All electron affinity and band gap values in the following table come from LDA calculations in SIESTA. The table covers 11 films that contain magnesium. The crystal structures come from an earlier relaxation with PBEsol.

| crystal | crystal structure | film | electron affinity (eV) | band gap (eV) |
|---|---|---|---|---|
| Mg3Zn2O5(100) | C2/m | 4.3 Å | 4.07 | 0.206 |
| MgCdSe2(11-20) | P3m1 | 4.3 Å | 3.69 | 2.685 |
| MgZn2S3(11-20) | P3m1 | 7.7 Å | 3.30 | 2.898 |
| MgCd3Te4(11-20) | R3m | 4.6 Å | 3.26 | 2.367 |
| Mg4TeSe3(010) | Cm | 10.8 Å | 3.64 | 2.568 |
| MgSiP2(010) | Pna2_1 | 4.0 Å | 4.29 | 1.625 |
| Mg2SeS(010) | Pmmn | 5.3 Å | 3.06 | 2.367 |
| MgZn3O4(010) | Cm | 8.1 Å | 4.32 | 1.867 |
| Mg4ZnO5(010) | Immm | 4.2 Å | 2.27 | 2.945 |
| MgGeO3(0001) | R-3 | 13.8 Å | 2.21 | 3.753 |
| MgGeN2(100) | Pna2_1 | 13.7 Å | 3.51 | 1.424 |

- Crystals with a larger band gap mostly have a smaller electron affinity.
- Compare MgCdSe2(11-20) with MgCd3Te4(11-20): with band gap values of 2.685 eV and 2.367 eV, the band gap of MgCdSe2(11-20) is larger. Its electron affinity, however, is larger, at 3.69 eV against 3.26 eV.
- The same happens with MgZn2S3(11-20) and Mg2SeS(010). Although the band gap of MgZn2S3(11-20) is larger than that of Mg2SeS(010) (2.898 eV and 2.367 eV), the electron affinity of MgZn2S3(11-20) is larger: 3.30 eV compared with 3.06 eV.
- The electron affinity ranges from 2.21 eV for MgGeO3(0001) up to 4.32 eV for MgZn3O4(010).